# Crystals with the half-Heusler structure that contain gallium and their minimum direct gap, formation energy and lattice parameter a

The table lists minimum direct gap, formation energy and lattice parameter a for 7 crystals with the half-Heusler structure that contain gallium. All values were calculated with r2SCAN in VASP.

<table>
<tr><th>crystal</th><th>minimum direct gap (eV)</th><th>formation energy (eV/atom)</th><th>a (Å)</th></tr>
<tr><td>TiGaAu</td><td>1.137</td><td>-0.4822</td><td>6.0506</td></tr>
<tr><td>ZrGaAu</td><td>0.880</td><td>-0.6591</td><td>6.2637</td></tr>
<tr><td>LiGaC</td><td>2.157</td><td>0.0076</td><td>4.9495</td></tr>
<tr><td>HfGaAu</td><td>1.168</td><td>-0.5869</td><td>6.2127</td></tr>
<tr><td>MgScGa</td><td>0.408</td><td>-0.3672</td><td>6.4445</td></tr>
<tr><td>NbGaPt</td><td>0.740</td><td>-0.7313</td><td>6.0262</td></tr>
<tr><td>TaGaPt</td><td>1.271</td><td>-0.6958</td><td>6.0204</td></tr>
</table>

As a rule, the entries with a larger minimum direct gap are those with a smaller lattice parameter a. The trend does not hold for HfGaAu and NbGaPt. Although the minimum direct gap of HfGaAu is larger (1.168 eV versus 0.740 eV), its lattice parameter a is larger (6.2127 Å versus 6.0262 Å). In TiGaAu 6.0506 Å, ZrGaAu 6.2637 Å, HfGaAu 6.2127 Å, only one element changes, going down a group, but the lattice parameter a shows no steady direction.